# Minimum direct gap and formation energy across crystals of four elements

The table lists the minimum direct gap and formation energy of 13 crystals of four elements, calculated with WC in GPAW.

| crystal | minimum direct gap (eV) | formation energy (eV/atom) |
|---|---|---|
| Li2AgPSe4 (I-42m) | 1.46 | −0.5111 |
| Na2Cu2TeSe (P4mm) | 0.18 | −0.5220 |
| Zn3HgSe2S2 (P3m1) | 0.69 | −0.5832 |
| Al2GaInN4 (P-42m) | 1.84 | −0.8039 |
| MgZnCdS3 (P3m1) | 1.60 | −0.9449 |
| Li2NbBiO6 (R3) | 1.79 | −1.9394 |
| YGa2InO6 (R3) | 2.56 | −2.2091 |
| ScGa2InO6 (R3) | 2.79 | −2.2305 |
| BaTaNO2 (P4mm) | 0.96 | −2.4105 |
| Cs2TaNbO6 (P4/mmm) | 1.35 | −2.4294 |
| Li2NbVO6 (R3) | 2.70 | −2.4667 |
| ZnAl4CdO8 (F-43m) | 3.18 | −2.5764 |
| Sc4ZnCdO8 (F-43m) | 3.03 | −2.9408 |

In most pairs of crystals, the one with the higher formation energy has the smaller minimum direct gap. Compare Al2GaInN4 with BaTaNO2: Al2GaInN4 has the higher formation energy (−0.8039 eV/atom versus −2.4105 eV/atom) but the larger minimum direct gap (1.84 eV versus 0.96 eV).